## Maximum gap near the Fermi level, change in volume per atom and distance to the site's neighbours of point defects in crystals that contain selenium

Listed here are 8 point defects in crystals that contain selenium with their maximum gap near the Fermi level, change in volume per atom and distance to the site's neighbours, as calculated with PBE+D4 in CP2K.

```
crystal     crystal structure                                                              defect  max. gap near the Fermi level (eV)  change in volume (%)  mean distance to neighbours (Å)
Se                     P3_121  As-doped, +3% biaxial strain in the (0001) plane, cell of 27 atoms                               0.221                  -1.1                             2.48
Cd4TeSe2S                Pmm2                                                             12.5% P                               0.417                  -0.9                             2.50
Cd4SeS3                  P3m1                                                            6.25% In                               0.508                   1.1                             2.56
Zn3Cd2SeS4                R3m                                          Br-doped, cell of 30 atoms                               0.500                   3.3                             2.69
Zn2TeSe                    Pm                                          Br-doped, cell of 24 atoms                               0.767                   1.0                             2.71
GaIn3Se4                 P3m1                                          Te-doped, cell of 32 atoms                               0.249                   1.4                             2.81
Te4Se5                     P1                                                             6.25% I                               0.222                   1.2                             2.94
Sr4Se3S                  R-3m                                           I-doped, cell of 32 atoms                               2.498                   1.4                             3.27
```

On the whole, the change in volume per atom is larger where the distance to the site's neighbours is larger. The tendency does not hold for Te4Se5 with 6.25% I and Br-doped Zn3Cd2SeS4: with 2.94 Å the distance to the site's neighbours of Te4Se5 with 6.25% I is larger than the 2.69 Å of Br-doped Zn3Cd2SeS4, while the change in volume per atom of Te4Se5 with 6.25% I, 1.2 %, is smaller than that of Br-doped Zn3Cd2SeS4, 3.3 %. Compare Br-doped Zn3Cd2SeS4 and Br-doped Zn2TeSe: similar distance to the site's neighbours, 2.69 Å and 2.71 Å, but distinctly different change in volume per atom, 3.3 % and 1.0 %.